Table of band gaps: crystals that contain oxygen

We calculated the band gaps of 9 crystals that contain oxygen with rev-vdW-DF2, using VASP 6.6.1. The results are collected in the table. The calculations used structures that had first been relaxed with PBEsol. The mean atomic mass column needs no calculation, since it follows from the formula alone.

```
crystal           band gap (eV)  mean atomic mass (u)
VMnO4 (Cmmm)                0.0                 28.31
HfTi2NbO8 (P422)            0.0                 41.26
ZrMoO5 (I4mm)               0.9                 38.17
GeSnO4 (Cmmm)               1.0                 42.56
Zn4SiGeO8 (I-4)             2.4                 35.02
HfZn4SiO8 (I-4)             2.5                 42.58
Sr2ZrSnO6 (Amm2)            2.7                 48.12
LuGaO3 (C2/m)               3.0                 58.54
Zr3HfO8 (P1)                3.9                 48.35
```

On the whole, a larger band gap goes together with a higher mean atomic mass in this table. One exception is Zn4SiGeO8. Its band gap is larger than that of HfTi2NbO8 (2.4 eV against 0.0 eV), and still its mean atomic mass, at 35.02 u, is lower than that of HfTi2NbO8, at 41.26 u. It should be remembered that not all of these crystals need be makeable. The calculations do not decide this, and some exist only on paper.